Calculations with PBE in Elk provided the density of states near the Fermi level and Fermi velocity of 10 crystals of two elements, which are summarized in the table below. The mean atomic mass requires no calculation of the crystal. It is obtained from the formula alone.

```
crystal  structure  DOS within 0.2 eV of the Fermi level (states/eV per atom)  mean Fermi velocity (×10⁵ m/s)  mean atomic mass (u)
Ca3Mg        Fm-3m                                                      1.203                             3.1                 36.13
TiSi          R-3m                                                      0.833                             4.0                 37.98
RhGe      wurtzite                                                      0.519                             5.4                 87.77
YTe        WC type                                                      1.357                             2.7                108.25
BaRu2       P6/mmm                                                      0.981                             3.4                113.16
TiTa          Cmmm                                                      1.810                             3.5                114.41
BiS      rock salt                                                      0.750                             8.1                120.52
InTe     rock salt                                                      0.507                             9.2                121.21
CuPt          R-3m                                                      0.441                             7.2                129.31
InBi        P4/nmm                                                      0.275                             6.2                161.90
```

The density of states near the Fermi level and the Fermi velocity tend to move in opposite directions: a higher density of states near the Fermi level usually comes with a lower Fermi velocity. An exception is found in TiTa and Ca3Mg. The density of states near the Fermi level is 1.810 states/eV per atom for TiTa and 1.203 states/eV per atom for Ca3Mg, so TiTa has the higher density of states near the Fermi level, while its Fermi velocity, 3.5 ×10⁵ m/s, is higher than that of Ca3Mg, 3.1 ×10⁵ m/s.